# Minimum direct gap and mean nearest-neighbour distance of crystals of space group P2/m

11 crystals of space group P2/m listed. Their minimum direct gap and mean nearest-neighbour distance were calculated with PBE, run in CP2K.

| crystal | minimum direct gap (eV) | mean nearest-neighbour distance (Å) |
|---|---|---|
| Y4AsClO4 | 1.32 | 2.39 |
| SrCuF3 | 2.44 | 2.04 |
| LuScF6 | 5.00 | 2.16 |
| Hf3TiO8 | 2.27 | 2.04 |
| HfGe2SnO8 | 0.96 | 1.96 |
| HfSi3O8 | 1.94 | 1.83 |
| GaInCu2O4 | 0.27 | 1.93 |
| HfTi3O8 | 1.92 | 1.99 |
| Si3GeO8 | 3.25 | 1.81 |
| Pb6Te5Se | 0.62 | 3.22 |
| WMoTeO9 | 1.03 | 1.91 |

The mean nearest-neighbour distance of Pb6Te5Se is the largest here, 3.22 Å. That of Si3GeO8 is the smallest, 1.81 Å. In this table, minimum direct gap does not track mean nearest-neighbour distance in any visible way.